For 9 films with (001) faces I calculated the surface energy and mean nearest-neighbour distance with EAM, using LAMMPS, and collected the results below.

```
crystal       crystal structure    film  surface energy (J/m²)  mean nearest-neighbour distance (Å)
Nb(001)                     bcc   6.6 Å                   2.33                                2.714
ZrNi(001)                  Cmcm   8.1 Å                   2.03                                2.624
Pt(001)                     fcc  13.7 Å                   1.65                                2.718
Au(001)                  I4/mmm  10.1 Å                   1.62                                2.715
WMo2(001)                  Fmmm  13.3 Å                   2.06                                2.722
Fe2CoNi(001)               Cmcm   6.1 Å                   1.67                                2.432
W(001)                      bcc  11.2 Å                   2.72                                2.702
Fe(001)                     bcc  12.7 Å                   2.46                                2.487
Cu(001)                     fcc   7.3 Å                   1.29                                2.539
```

The surface energy runs from 1.29 J/m² for Cu(001) up to 2.72 J/m² for W(001). Sorting by surface energy tells little about mean nearest-neighbour distance. The two look unrelated in this set.